Computed density, formation energy and mean nearest-neighbour distance for a set of crystals of space group P3m1 that contain tin

We calculated the density, formation energy and mean nearest-neighbour distance of 11 crystals of space group P3m1 that contain tin with PBE, using Quantum ESPRESSO 7.5, and collect the results in the table below. The mean atomic mass listed in the table is not a calculated quantity but follows directly from the chemical formula.

```
crystal    mean atomic mass (u)  density (g/cm³)  formation energy (eV/atom)  mean nearest-neighbour distance (Å)
Ge2Sn3Pb                 118.10            5.852                       0.156                                 2.76
Si3Ge3Sn2                 67.45            4.454                       0.130                                 2.50
SiGe2Sn                   73.01            4.700                       0.091                                 2.50
Ge3Sn                     84.15            5.183                       0.064                                 2.57
In2AuSn                  136.33            8.867                      −0.040                                 2.98
Si7SnC8                   25.71            3.820                      −0.060                                 1.91
ZnHgSnTe3                127.91            5.728                      −0.186                                 2.82
MgSnN2                    42.76            4.911                      −0.224                                 2.07
MgSnAs2                   73.21            4.240                      −0.257                                 2.61
MgSnP2                    51.24            3.315                      −0.261                                 2.51
ZrSn3O8                   47.95            2.655                      −1.718                                 1.94
```

Among the crystals considered, In2AuSn has the largest mean nearest-neighbour distance (2.98 Å), whereas Si7SnC8 has the smallest mean nearest-neighbour distance (1.91 Å). For the majority of entries, a crystal whose mean atomic mass is higher than that of another also has a larger mean nearest-neighbour distance.

Comparing SiGe2Sn and MgSnP2 shows a deviation from this behaviour, since SiGe2Sn combines a higher mean atomic mass (73.01 u against 51.24 u) with a mean nearest-neighbour distance that is smaller (2.50 Å against 2.51 Å). The mean nearest-neighbour distance grows steadily along MgSnN2 2.07 Å, MgSnP2 2.51 Å, MgSnAs2 2.61 Å, a series in which one element descends through its group while the rest of the composition is unchanged.